With PBE in GPAW, the surface energy and work function were calculated for 12 films with (100) faces. The table collects the results.

| crystal | crystal structure | film | surface energy (J/m²) | work function (eV) |
|---|---|---|---|---|
| NbW(100) | Cmmm | 6.5 Å | 3.420 | 3.852 |
| MgAl2(100) | Cmcm | 4.2 Å | 0.838 | 3.902 |
| GeAs(100) | I4mm | 13.1 Å | 0.561 | 4.780 |
| Ga5Mo2(100) | P4/mbm | 4.6 Å | 1.317 | 4.243 |
| CuAs2(100) | Pnnm | 11.9 Å | 0.782 | 4.340 |
| NaYZnN2(100) | I4mm | 3.5 Å | 0.748 | 1.993 |
| Fe2As(100) | P4/nmm | 9.2 Å | 1.300 | 4.568 |
| HfTiN2(100) | P4/nmm | 7.8 Å | 2.576 | 3.535 |
| Li2Mg(100) | Cmcm | 7.3 Å | 0.597 | 3.326 |
| AlNiCu(100) | I4mm | 4.4 Å | 1.883 | 4.409 |
| TiTaSi2(100) | Cmmm | 10.7 Å | 1.958 | 4.090 |
| MoSiGe(100) | Pmn2_1 | 3.4 Å | 1.828 | 4.467 |

Knowing the surface energy of a crystal here says little about its work function. For the crystals that contain arsenic, 3 in number, the mean surface energy is 0.881 J/m². The rest come to 1.685 J/m².